# Mean nearest-neighbour distance and work function for a set of films that contain bromine

The table lists the mean nearest-neighbour distance and work function of 6 films that contain bromine, calculated with PBEsol in GPAW 26.7.0.

```
crystal	crystal structure	film	mean nearest-neighbour distance (Å)	work function (eV)
Cs2WBr2Cl4(110)	–	7 Å, Br at the surface	2.65	4.3
NbSeBr(001)	F-43m	5.2 Å	2.56	4.6
Ge3Sn3Br2(10-10)	–	11 Å, H-capped, Br at the surface	2.49	5.5
Ge2Sn2Br(0001)	–	14 Å, H-capped, Br at the surface	2.51	5.7
LiAlBr4(100)	Cmmm	4.2 Å	2.54	6.0
Cs2Ag5Br7(110)	–	14 Å, Cs at the surface	2.90	6.6
```

Within this set, the work function gives no useful indication of the mean nearest-neighbour distance. No crystal in the table exceeds the work function of Cs2Ag5Br7(110) (6.6 eV), and none falls below that of Cs2WBr2Cl4(110) (4.3 eV).